Crystals of space group P2: calculated mean nearest-neighbour distance and band gap

The table below collects the calculated mean nearest-neighbour distance and band gap of 14 crystals of space group P2, obtained with r2SCAN in VASP.

| crystal | mean nearest-neighbour distance (Å) | band gap (eV) |
|---|---|---|
| ZrTiNb4Si12 | 2.57 | 0.000 |
| ZrHf2NbO8 | 2.05 | 0.000 |
| ZrHfTi2Si4Ge4 | 2.60 | 0.000 |
| InAu9Sn2 | 2.87 | 0.000 |
| ZrTiV4Si12 | 2.49 | 0.000 |
| ZrTiTa4Si12 | 2.56 | 0.000 |
| Hf2TiVO8 | 1.94 | 0.360 |
| TaAl2BiO8 | 1.91 | 2.085 |
| MgCdMo2O8 | 1.87 | 2.757 |
| HfTiSi2O8 | 1.81 | 3.012 |
| ZrHf2TiO8 | 2.01 | 3.466 |
| TaNbGa2O8 | 1.93 | 3.721 |
| ZrHf2SiO8 | 1.91 | 4.228 |
| LuScTa2O8 | 1.96 | 4.692 |

The mean nearest-neighbour distance ranges from 1.81 Å for HfTiSi2O8 to 2.87 Å for InAu9Sn2. Crystals with a larger band gap mostly have a smaller mean nearest-neighbour distance. For LuScTa2O8, the band gap of 4.692 eV exceeds the 2.757 eV of MgCdMo2O8, yet its mean nearest-neighbour distance is larger, 1.96 Å against 1.87 Å, contrary to the trend.